Results for crystals of space group P-3m1: volume per atom and shear modulus

Below are volume per atom and shear modulus for 9 crystals of space group P-3m1, as obtained from calculations with r2SCAN in the unnamed code.

```
crystal     volume per atom (Å³)  shear modulus (GPa)
Hf2TiC2N                    11.5                  200
Sr3Zr2RuO9                  13.5                   78
Sc3CoCu2                    16.2                   44
CuAgSn2                     20.9                   30
Zr2HfCN2                    12.3                  173
K2PdC2                      23.8                   16
BaCaLi2Bi2                  29.5                   26
Nb4Al2CN                    14.2                  118
Mg2NbO3                      9.7                  134
```

A larger volume per atom mostly goes with a lower shear modulus in this table. Compared with Mg2NbO3, Hf2TiC2N has a larger volume per atom (11.5 Å³ against 9.7 Å³) but a higher shear modulus (200 GPa against 134 GPa), contrary to the tendency.

The results do not address whether each crystal can be made. Not all of them have been made, and some exist only on paper.